Films that contain phosphorus, mean nearest-neighbour distance and surface energy

Here are mean nearest-neighbour distance and surface energy for 8 films that contain phosphorus. All values come from PET-OMat-S calculations run in UPET.

| crystal | crystal structure | film | mean nearest-neighbour distance (Å) | surface energy (J/m²) |
|---|---|---|---|---|
| RuMoP(10-10) | P-62m | 10.5 Å | 2.36 | 2.5 |
| LuPO4(110) | I4_1/amd | 7.2 Å | 1.67 | 0.9 |
| WSbP(010) | Cmc2_1 | 6.0 Å | 2.48 | 0.9 |
| Al2Ga3As3P2(11-20) | R3m | 8.0 Å | 2.41 | 0.7 |
| Sr4In2PN(010) | Amm2 | 5.9 Å | 2.79 | 0.6 |
| Ga3As2P(010) | Imm2 | 11.8 Å | 2.41 | 0.6 |
| AlIn4As3P2(11-20) | R3m | 4.2 Å | 2.51 | 0.4 |
| In2AsP(11-20) | P3m1 | 4.2 Å | 2.55 | 0.4 |

Sr4In2PN(010) comes out with the largest mean nearest-neighbour distance, 2.79 Å. The smallest mean nearest-neighbour distance belongs to LuPO4(110), at 1.67 Å. In most cases the crystal with the larger mean nearest-neighbour distance has the lower surface energy. Compare Sr4In2PN(010) with AlIn4As3P2(11-20): mean nearest-neighbour distance is 2.79 Å and 2.51 Å, surface energy is 0.6 J/m² and 0.4 J/m². So Sr4In2PN(010) has the larger mean nearest-neighbour distance but the higher surface energy.